# Elemental crystals: Fermi velocity and mean nearest-neighbour distance

The table lists the Fermi velocity and mean nearest-neighbour distance of 10 elemental crystals, calculated with PW91 in SIESTA 5.4.2.

```
crystal	structure	mean Fermi velocity (×10⁵ m/s)	mean nearest-neighbour distance (Å)
Na	hcp	11.1	3.707
Na	bcc	11.2	3.619
Bi	Pm-3m	16.7	3.285
Sn	Pm-3m	13.1	3.105
In	Pm-3m	12.8	3.097
Cd	hcp	12.1	3.056
Pd	P6_3/mmc	2.2	2.778
Pd	bcc	4.5	2.716
Zn	hcp	14.7	2.644
Si	I4_1/amd	12.7	2.520
```

The Fermi velocity ranges from 2.2 ×10⁵ m/s for Pd (P6_3/mmc) to 16.7 ×10⁵ m/s for Bi. In this table the Fermi velocity and the mean nearest-neighbour distance show no clear relation.